Computed defect formation energy and maximum shift of a host atom for silicon interstitials

For 13 silicon interstitials, the defect formation energy and maximum shift of a host atom were calculated with MACE-MPA-0 using MACE 0.3.16 and are given below.

| crystal | crystal structure | defect | defect formation energy (eV) | max. shift of a host atom (Å) |
|---|---|---|---|---|
| Si15Ge | P3m1 | Si interstitial, cell of 49 atoms | 2.619 | 0.07 |
| SiGe | R-3m | Si interstitial, cell of 65 atoms | 2.877 | 0.07 |
| Si4Ge | C2 | Si interstitial, cell of 31 atoms | 2.780 | 0.08 |
| Si3Ge5 | P-43m | Si interstitial, cell of 33 atoms | 2.674 | 0.08 |
| Si3N4 | P31c | Si interstitial, cell of 29 atoms | 4.238 | 0.12 |
| SiC | Cmc2_1 | Si interstitial, +2% biaxial strain in the (11-20) plane, cell of 33 atoms | 7.034 | 0.17 |
| CdSiN2 | R3m | Si interstitial, cell of 29 atoms | -1.037 | 0.68 |
| BaSi2 | Pnma | Si interstitial, cell of 25 atoms | 1.710 | 1.36 |
| SiO2 | C2 | Si interstitial, cell of 25 atoms | 11.724 | 1.63 |
| Ni5Pt3Si8 | Pm | Si interstitial, cell of 33 atoms | 2.117 | 1.77 |
| WSiC2 | P6_3mc | Si interstitial, cell of 33 atoms | 1.766 | 1.88 |
| Co3NiSi8 | I4/mmm | Si interstitial, cell of 25 atoms | 3.179 | 1.99 |
| Si2Ge3Sn3 | P3m1 | Si interstitial, cell of 33 atoms | 1.811 | 2.44 |

Within this set, knowing the defect formation energy of a crystal says little about its maximum shift of a host atom. All defects are treated as neutral. Their energies are given for atoms exchanged with the pure elements.